# Crystals that contain tellurium: maximum zone-centre phonon frequency without LO shift, volume per atom, minimum optical phonon frequency and density

The table lists 13 crystals that contain tellurium with their maximum zone-centre phonon frequency without LO shift, volume per atom, minimum optical phonon frequency and density. We calculate all values with PET-OMat-S in UPET.

```
crystal      structure  max. phonon at Γ, no LO shift (cm⁻¹)  volume per atom (Å³)  min. optical phonon at Γ (cm⁻¹)  density (g/cm³)
SmTe         NiAs type                                 140.3                  31.6                               94             7.30
PtTe           WC type                                  64.2                  22.7                               60            11.78
MnCdTe2          P-3m1                                 143.5                  26.8                               58             6.55
MnCdTeSe          P3m1                                 159.7                  24.4                               58             6.36
Zn2Cd2TeSe3       Fmm2                                 187.2                  28.1                               50             5.32
Cd5TeSe4         I-4m2                                 180.8                  31.1                               31             5.36
Be4CdTeS4          R3m                                 611.8                  18.0                               29             3.73
Cd6TeS5           P3m1                                 278.2                  27.7                               22             4.81
V2Te3              R-3                                 220.8                  25.1                              −37             6.43
Sn8Te4SeS3        R-3m                                 144.5                  29.1                              −53             5.83
Zr2Pb3Te7       I4/mmm                                 223.2                  34.8                              −72             6.75
Y2GeTe4          I-4m2                                 164.4                  32.8                              −85             5.50
Sn6TeSe2S3        P2/m                                 182.6                  27.3                              −93             5.55
```

As a rule, a higher density comes with a lower maximum zone-centre phonon frequency without LO shift. The rule is a tendency, not a law. An exception is Zr2Pb3Te7 against Y2GeTe4: Zr2Pb3Te7 has the higher density of the two (6.75 g/cm³ against 5.50 g/cm³), yet its maximum zone-centre phonon frequency without LO shift of 223.2 cm⁻¹ is higher than that of Y2GeTe4 (164.4 cm⁻¹). Another exception comes from V2Te3 and Cd5TeSe4. The density of V2Te3 is 6.43 g/cm³, and that of Cd5TeSe4 is 5.36 g/cm³. So V2Te3 has the higher density. Still, its maximum zone-centre phonon frequency without LO shift of 220.8 cm⁻¹ is higher than the 180.8 cm⁻¹ of Cd5TeSe4. Group the crystals. Those that contain sulfur (4 of them) average 4.98 g/cm³ in density. The remaining ones average 6.82 g/cm³. The density ranges from 3.73 g/cm³ for Be4CdTeS4 to 11.78 g/cm³ for PtTe.

A negative entry here does not describe a real negative frequency. It represents an imaginary frequency. When one appears, the structure is not stable in this form. We cannot tell from these calculations whether all the crystals can be made. Some of them are so far only on paper.